Calculated effective electron mass and band gap, crystals that contain oxygen

Below: effective electron mass and band gap for 14 crystals that contain oxygen, as calculated with PBE in SIESTA 5.4.2. The calculations started from structures already relaxed with r2SCAN. Mean atomic mass was not a result of the runs. It was worked out from each formula.

| crystal | structure | electron mass (mₑ) | mean atomic mass (u) | band gap (eV) |
|---|---|---|---|---|
| Li3TaO4 | Pmn2_1 | 0.69 | 33.22 | 5.415 |
| HfSiO4 | P2 | 0.59 | 45.10 | 4.801 |
| La3YO6 | Cm | 1.32 | 60.16 | 3.898 |
| NaHSeO4 | P2_1/c | 0.62 | 23.85 | 3.722 |
| LaAlO3 | cubic perovskite | 0.54 | 42.78 | 3.499 |
| Sr3Hf2SnO9 | P4/mmm | 0.42 | 58.84 | 2.916 |
| ZrSnPb2O6 | Fm-3m | 0.28 | 72.03 | 2.529 |
| LaNbO4 | Cmmm | 0.73 | 49.30 | 1.909 |
| AlIn3O6 | R-3 | 0.20 | 46.74 | 1.732 |
| Si4GeSn2PbO16 | Cm | 0.31 | 36.90 | 1.429 |
| LuZrNO2 | Pmma | 0.30 | 62.44 | 0.944 |
| InAg7O4 | R-3m | 0.29 | 77.83 | 0.598 |
| Tl2CO3 | P6_3/mcm | 0.37 | 78.13 | 0.553 |
| HfGeSO2 | P4/mmm | 0.16 | 63.04 | 0.478 |

The table showed a tendency for the effective electron mass to be larger in crystals whose band gap was larger. Against this tendency, the effective electron mass of ZrSnPb2O6 (0.28 mₑ) was smaller than that of Tl2CO3 (0.37 mₑ), even though ZrSnPb2O6 had the larger band gap (2.529 eV against 0.553 eV).